Calculations with PBEsol in GPAW gave the volume per atom, formation energy and maximum atomic spin moment of 10 crystals of three elements, which are collected in the table.

| crystal | structure | volume per atom (Å³) | formation energy (eV/atom) | max. spin moment of an atom (μB) |
|---|---|---|---|---|
| BaMnPd2 | P4/mmm | 20.1 | -0.065 | 3.9 |
| MnGa2Si | Heusler | 15.4 | 0.352 | 3.2 |
| FeNiPt2 | P2/m | 13.3 | -0.098 | 3.0 |
| Fe2CoRh | Heusler | 12.2 | 0.025 | 2.9 |
| VGe2Pb | P4/mmm | 23.0 | 0.510 | 1.4 |
| HfV3O8 | Pmmm | 10.5 | -2.558 | 1.1 |
| CeCoO3 | R-3c | 10.6 | -2.322 | 0.8 |
| CoMoGe | P-62m | 13.2 | -0.177 | 0.7 |
| InCo2Ge | Heusler | 13.3 | 0.041 | 0.7 |
| Co5IrW2 | Amm2 | 11.8 | -0.164 | 0.5 |

The highest formation energy in the table is that of VGe2Pb, at 0.510 eV/atom, and the lowest is that of HfV3O8, at -2.558 eV/atom. A higher formation energy mostly goes together with a larger volume per atom in this table. Against the tendency, Fe2CoRh shows a higher formation energy than FeNiPt2 (0.025 eV/atom against -0.098 eV/atom) together with a smaller volume per atom (12.2 Å³ against 13.3 Å³).